Calculated volume per atom and formation energy of crystals that contain germanium

The following 13 crystals that contain germanium are shown with volume per atom and formation energy. The calculations used PBE and were run in VASP. The mean atomic mass was not calculated with the other values. It is taken from the formula.

<table>
<tr><th>crystal</th><th>mean atomic mass (u)</th><th>volume per atom (Å³)</th><th>formation energy (eV/atom)</th></tr>
<tr><td>GeSnTeSe (Cm)</td><td>99.48</td><td>28.4</td><td>-0.237</td></tr>
<tr><td>HfNbGe2O8 (P-4m2)</td><td>45.39</td><td>10.9</td><td>-2.151</td></tr>
<tr><td>GeSnSe2 (R-3m)</td><td>87.32</td><td>25.2</td><td>-0.314</td></tr>
<tr><td>Ho3Co3Ge4 (I-43d)</td><td>96.21</td><td>18.3</td><td>-0.478</td></tr>
<tr><td>ZrNiGe (Pnma)</td><td>74.18</td><td>15.8</td><td>-0.794</td></tr>
<tr><td>TiTaSiGe (Pmmm)</td><td>82.38</td><td>15.9</td><td>-0.328</td></tr>
<tr><td>InGe2N (P6_3/mmc)</td><td>68.52</td><td>17.6</td><td>0.425</td></tr>
<tr><td>Ni3PdSiGe (P2_1/m)</td><td>63.87</td><td>12.4</td><td>-0.413</td></tr>
<tr><td>V6OsGe (Pm-3)</td><td>71.06</td><td>13.6</td><td>-0.334</td></tr>
<tr><td>YNi6Ge2Sn4 (P6/mmm)</td><td>81.63</td><td>15.9</td><td>-0.342</td></tr>
<tr><td>ZrGeO4 (I4_1/a)</td><td>37.98</td><td>10.8</td><td>-2.550</td></tr>
<tr><td>NiRu3Ge6 (P-4c2)</td><td>79.77</td><td>15.4</td><td>-0.224</td></tr>
<tr><td>SiGe2SnPb8 (I4/mmm)</td><td>162.47</td><td>32.1</td><td>0.161</td></tr>
</table>

Crystals with a larger volume per atom mostly have a higher formation energy too. This does not hold for Ho3Co3Ge4 and NiRu3Ge6. Ho3Co3Ge4 has the larger volume per atom of the two, 18.3 Å³ against 15.4 Å³. Its formation energy of -0.478 eV/atom is lower than the -0.224 eV/atom of NiRu3Ge6. The formation energy is highest for InGe2N (0.425 eV/atom) and lowest for ZrGeO4 (-2.550 eV/atom).